The table lists the density of states near the Fermi level, work function and surface energy of 11 films that contain zirconium, calculated with PBEsol in VASP.

```
crystal           crystal structure    film  DOS within 0.2 eV of the Fermi level (states/eV per atom)  work function (eV)  surface energy (J/m²)
Zr2InC(10-10)              P6_3/mmc  11.5 Å                                                       0.58                3.46                    2.4
ZrTiNbN3(11-20)                P3m1   9.3 Å                                                       0.45                3.09                    2.6
ScZrGa2(110)                   Pmmm   7.2 Å                                                       0.80                4.06                    1.4
Zr2Ga(101)                   I4/mcm  10.5 Å                                                       1.02                3.67                    1.9
ZrFe2Si2(100)                I4/mmm   7.6 Å                                                       0.87                4.68                    2.9
ZrH(101)                   P4_2/mmc   5.4 Å                                                       1.02                3.96                    1.7
Zr2Ti2C3N(11-20)               R-3m   6.3 Å                                                       0.46                3.24                    3.1
Zr2SiGe(100)                 Pmn2_1   3.8 Å                                                       0.68                3.94                    1.9
YZrPt2(010)                    Amm2   5.3 Å                                                       0.76                3.82                    1.7
ZrHfNbN3(110)                  I4mm   6.7 Å                                                       0.46                2.57                    1.7
ZrHf3N4(010)                   C2/m   6.4 Å                                                       0.43                3.42                    3.1
```

- As a tendency, the work function increases with the density of states near the Fermi level, so crystals with a higher density of states near the Fermi level mostly show a larger work function.
- Zr2Ga(101) and ScZrGa2(110) break the pattern. The density of states near the Fermi level is 1.02 states/eV per atom for Zr2Ga(101) and 0.80 states/eV per atom for ScZrGa2(110), yet the work function of Zr2Ga(101), 3.67 eV, is smaller than the 4.06 eV of ScZrGa2(110).
- Another exception is found for ZrHfNbN3(110). With 0.46 states/eV per atom, its density of states near the Fermi level is higher than the 0.43 states/eV per atom of ZrHf3N4(010), but its work function (2.57 eV) is smaller than that of ZrHf3N4(010) (3.42 eV).
- For the 4 crystals that contain nitrogen, the mean density of states near the Fermi level comes to 0.45 states/eV per atom. The remaining crystals have a mean of 0.82 states/eV per atom.